### Calculated defect formation energy, maximum shift of a host atom and outward shift of the neighbours of oxygen vacancies

The table lists the defect formation energy, maximum shift of a host atom and outward shift of the neighbours of 12 oxygen vacancies. All values were calculated with MACE-MPA-0 in MACE 0.3.16.

| crystal | crystal structure | defect | defect formation energy (eV) | max. shift of a host atom (Å) | mean outward shift of neighbours (Å) |
|---|---|---|---|---|---|
| SrCaRu2O6 | Amm2 | O vacancy (site 4 of 4), cell of 29 atoms | 3.640 | 0.183 | −0.043 |
| PbSb2O6 | P-31m | O vacancy, cell of 26 atoms | 3.834 | 0.182 | −0.013 |
| Sc2AsPO8 | I-4m2 | O vacancy (next to 1 P), cell of 47 atoms | 4.519 | 0.205 | −0.058 |
| ZnSiO3 | R32 | O vacancy (4-fold site), cell of 39 atoms | 4.573 | 0.721 | −0.200 |
| MgZnAl4O8 | Cm | O vacancy (site 4 of 8), cell of 27 atoms | 4.733 | 0.405 | −0.104 |
| MgZnO2 | Ima2 | O vacancy (next to 1 Mg and 3 Zn), cell of 31 atoms | 4.812 | 0.358 | −0.167 |
| HfTiO4 | P2_1 | O vacancy (site 3 of 4), cell of 23 atoms | 4.927 | 0.371 | 0.104 |
| Si2GeSnO8 | Cmm2 | O vacancy (next to 1 Ge, 1 Si and 1 Sn), cell of 23 atoms | 4.945 | 0.467 | −0.054 |
| Zr2HfTiO8 | I-42m | O vacancy (4-fold site), cell of 23 atoms | 5.283 | 0.191 | −0.001 |
| YTaO4 | I-4m2 | O vacancy (next to 1 Ta and 2 Y), cell of 29 atoms | 6.277 | 0.167 | 0.006 |
| MgSiO3 | C2/m | O vacancy (next to 1 Mg and 2 Si), cell of 29 atoms | 7.498 | 0.146 | 0.126 |
| BeO | P4_2/mnm | O vacancy, cell of 31 atoms | 8.665 | 0.225 | 0.175 |

In most cases, a larger outward shift of the neighbours goes with a higher defect formation energy. There may be exceptions. An exception is the O vacancy in SrCaRu2O6. Its outward shift of the neighbours is larger than that of the O vacancy in MgZnO2, at −0.043 Å against −0.167 Å. Its defect formation energy is lower, though, at 3.640 eV against 4.812 eV. We split the table into two groups. The 3 crystals that contain zinc have a mean outward shift of the neighbours of −0.157 Å. The others average 0.027 Å.